We report the lattice parameter a and minimum direct gap of 6 crystals of space group P-6m2 that contain nitrogen. Every value results from a calculation with optB88-vdW in CP2K 2026.2.

| crystal | a (Å) | minimum direct gap (eV) |
|---|---|---|
| BN | 2.5119 | 4.524 |
| WN2 | 2.9231 | 1.351 |
| GaBPN | 3.2218 | 0.962 |
| AlBPN | 3.1637 | 0.927 |
| B2AsN | 3.0539 | 0.628 |
| B2PN | 2.9201 | 0.616 |

No systematic connection between lattice parameter a and minimum direct gap appears in these data. The 3 crystals that contain phosphorus have a mean minimum direct gap of 0.835 eV, and the remaining ones a mean minimum direct gap of 2.168 eV.